Scope: 18 crystals of space group Pm-3m that contain carbon. Quantities: density and mean nearest-neighbour distance. Method: PET-OMAD-S, run in UPET. Unlike the other columns, the mean atomic mass is fixed by the formula alone.

| crystal | density (g/cm³) | mean nearest-neighbour distance (Å) | mean atomic mass (u) |
|---|---|---|---|
| TiNb3C4 | 7.23 | 2.208 | 47 |
| AlNi3C | 6.89 | 2.019 | 43 |
| ZrHf3C4 | 11.32 | 2.313 | 84 |
| Ta4C3N | 14.84 | 2.212 | 97 |
| HfTa3CN3 | 14.95 | 2.208 | 97 |
| Lu3InC | 10.28 | 2.557 | 130 |
| Zr3TiC4 | 6.35 | 2.295 | 46 |
| TaNb3C4 | 9.58 | 2.224 | 63 |
| HfTi3C4 | 7.25 | 2.196 | 46 |
| Y3InC | 5.67 | 2.634 | 79 |
| Ta3WC4 | 14.93 | 2.209 | 97 |
| ZrTi3C4 | 5.47 | 2.205 | 35 |
| TaV3C4 | 8.42 | 2.111 | 48 |
| Mg3TeC | 3.97 | 2.416 | 43 |
| TaW3C4 | 15.52 | 2.185 | 98 |
| Ta3NbC4 | 12.95 | 2.221 | 85 |
| Sc3PbC | 6.43 | 2.439 | 71 |
| ZrRu3C | 10.18 | 2.191 | 81 |

Y3InC has the largest mean nearest-neighbour distance in the table, 2.634 Å, and AlNi3C the smallest, 2.019 Å. The data give no clear link between the density and the mean nearest-neighbour distance.